The values in the following table, the distance to the site's neighbours and change in volume per atom of 14 point defects in crystals that contain germanium, were obtained from GFN1-xTB calculations in tblite.

```
crystal,crystal structure,defect,mean distance to neighbours (Å),change in volume (%)
SiGe7,P-43m,"Al-doped, cell of 32 atoms",2.5027,0.794
GeSn,I-4m2,"6.25% As, +1.5% biaxial strain in the (001) plane",2.6789,0.200
SiGe,Amm2,"25% Sb, +1.5% biaxial strain in the (10-10) plane",2.6307,5.909
Si3Ge6Sn,Cm,"B-doped, cell of 30 atoms",2.1577,-3.262
Si4Ge5Sn3,P3m1,11.1% Al,2.4816,-0.773
Ge,diamond,3.12% Al,2.5142,0.494
Ge11Sn5,Pmm2,9.09% As,2.5747,-0.202
Si6GeSn5,P3m1,"Sb-doped, cell of 36 atoms",2.6549,-0.497
Si2Ge3Sn,P3m1,8.33% Sb,2.6934,0.963
Si3Ge4Sn,Cm,25% C,2.1124,-15.846
SiGeSn2,P-4m2,12.5% Sb,2.8213,1.060
Si2Ge5Sn,R3m,25% Sb,2.7379,2.191
Si3Ge5Sn2,Imm2,4% P,2.4116,-1.028
Si3Ge5,P3m1,"B-doped, cell of 32 atoms",2.2463,-2.590
```

Crystals with a larger distance to the site's neighbours tend to have a larger change in volume per atom as well. Not every pair fits, however. Compared with Al-doped SiGe7, Sb-doped Si6GeSn5 has the larger distance to the site's neighbours, 2.6549 Å against 2.5027 Å, and still its change in volume per atom of −0.497 % is smaller than the 0.794 % of Al-doped SiGe7. The largest change in volume per atom belongs to SiGe with 25% Sb (5.909 %) and the smallest to Si3Ge4Sn with 25% C (−15.846 %).